I ran PBE+D3 calculations in CP2K for 11 crystals of four elements, and the table collects the resulting band gaps. For the structures themselves, a relaxation with r2SCAN was done first, and these calculations start from it. The mean atomic mass is listed for reference. It is fixed by the formula rather than computed.

```
crystal,structure,band gap (eV),mean atomic mass (u)
BaSrCl2F2,Imma,5.656,56
Mg3Zn2CdO6,P31m,1.283,34
Mg2ZnCdO4,Pm,1.196,36
Zn2Ge2AsP3,C2,1.039,55
Al2GaSb2As,Imm2,0.532,74
AlGa2InAs4,Cm,0.453,73
Cu2ZnSnSe4,I-42m,0.000,78
Zn3BiAs2P,P-6m2,0.000,84
Cu3BiAs2P,P-6m2,0.000,83
Cd3BiAs2P,P-6m2,0.000,104
ZnHgTeSe,R3m,0.000,118
```

Compare BaSrCl2F2 with Zn2Ge2AsP3: the mean atomic mass is 56 u versus 55 u, nearly equal, but the band gap is 5.656 eV versus 1.039 eV. The mean atomic mass and the band gap broadly run in opposite directions here. A higher mean atomic mass usually means a smaller band gap, though not in every case. BaSrCl2F2 goes against this. Its mean atomic mass is higher than that of Mg2ZnCdO4 (56 u against 36 u), yet its band gap is larger (5.656 eV against 1.196 eV). Calculations of this kind do not tell us whether all of these crystals can actually be made, and some of them exist only on paper.